### Point defects in crystals that contain boron: density of states near the Fermi level and maximum atomic spin moment

The table below lists the calculated density of states near the Fermi level and maximum atomic spin moment of 10 point defects in crystals that contain boron. All values were obtained with r2SCAN in VASP 6.6.1. These calculations start from structures that had previously been relaxed with PBEsol.

| crystal | crystal structure | defect | DOS within 0.4 eV of the Fermi level (states/eV per atom) | max. spin moment of an atom (μB) |
|---|---|---|---|---|
| MnB2 | P6/mmm | Mo-doped, cell of 24 atoms | 0.200 | 3.05 |
| AlFe2B2 | Cmmm | 10% C | 0.220 | 1.63 |
| Fe2CoNi3B6 | Amm2 | Cu-doped, cell of 24 atoms | 0.311 | 1.71 |
| CrB2 | P6/mmm | Cr vacancy, cell of 23 atoms | 0.458 | 2.11 |
| Fe6Ge2B | P-62m | Fe vacancy (13-fold site), cell of 26 atoms | 0.486 | 2.52 |
| Fe5SiB2 | I4/mcm | Ga-doped, cell of 32 atoms | 0.546 | 2.49 |
| UWB4 | Cmmm | B vacancy (site 1 of 3), cell of 23 atoms | 0.570 | 1.60 |
| FeCo2B | Pnma | 25% Mn | 0.614 | 3.20 |
| Co2B | I4/mcm | O-doped, cell of 24 atoms | 0.732 | 1.64 |
| YCo4B | P6/mmm | Hf-doped, cell of 36 atoms | 0.794 | 1.76 |

The maximum atomic spin moment ranges from 1.60 μB for the B vacancy in UWB4 to 3.20 μB for FeCo2B with 25% Mn. No clear connection between the density of states near the Fermi level and the maximum atomic spin moment can be seen in these data.